All values in this table were calculated with r2SCAN, using the unnamed code. It covers the band gap and in-plane Young's modulus of 6 single layers.

| crystal | band gap (eV) | in-plane Young's modulus (N/m) |
|---|---|---|
| HfTiTe4 | 0.0 | 47.52 |
| TiTeS | 0.0 | 59.72 |
| TiSe2 | 0.0 | 67.46 |
| HfTiSe4 | 0.2 | 70.42 |
| AlGaSeS | 2.5 | 80.65 |
| HfTiS4 | 0.7 | 84.75 |

A higher in-plane Young's modulus mostly went together with a larger band gap. Against the tendency, HfTiS4 shows a higher in-plane Young's modulus than AlGaSeS (84.75 N/m vs. 80.65 N/m), while its band gap is smaller (0.7 eV vs. 2.5 eV). The 3 crystals that contain sulfur had a mean in-plane Young's modulus of 75.04 N/m, the others one of 61.80 N/m. Of all entries, HfTiS4 had the highest in-plane Young's modulus (84.75 N/m) and HfTiTe4 the lowest (47.52 N/m).